Included here are 11 point defects in crystals that contain carbon, each with its change in volume per atom, distance to the site's neighbours and substitution energy. The calculations were carried out in MACE at the MACE-MPA-0 level.

| crystal | crystal structure | defect | change in volume (%) | mean distance to neighbours (Å) | substitution energy (eV) |
|---|---|---|---|---|---|
| MgCN2 | P6_3/mmc | In-doped, cell of 72 atoms | −0.344 | 2.2761 | 2.358 |
| Ti2C | R-3m | O-doped, cell of 36 atoms | −0.197 | 2.1221 | −3.069 |
| TaC | rock salt | As-doped, cell of 54 atoms | 0.111 | 2.2128 | 5.293 |
| Sn5C3 | P-43m | Bi-doped, cell of 32 atoms | 0.400 | 2.7540 | 0.776 |
| SiC | P6_3mc | As-doped, cell of 32 atoms | 0.745 | 1.9469 | 2.788 |
| C | diamond | Be-doped, cell of 54 atoms | 0.760 | 1.6503 | 4.796 |
| Hf4C3N | R-3m | B-doped, cell of 32 atoms | 0.979 | 2.3400 | 1.716 |
| Si4SnC5 | Cm | B-doped, cell of 30 atoms | 1.030 | 1.9367 | 0.941 |
| Ta4NbC5 | R-3m | Cl-doped, cell of 40 atoms | 2.126 | 2.4818 | 2.894 |
| Ge7C | P-43m | O-doped, cell of 32 atoms | 2.411 | 2.2648 | −3.127 |
| AgBC4N4 | P-43m | Zn-doped, cell of 40 atoms | 4.301 | 1.9953 | 2.171 |

Across these entries, distance to the site's neighbours does not follow substitution energy in any obvious way. Of the crystals listed, Be-doped C has the smallest distance to the site's neighbours (1.6503 Å) and Bi-doped Sn5C3 the largest (2.7540 Å).

Only neutral defects are included. Their energies are for atoms exchanged with the pure elements.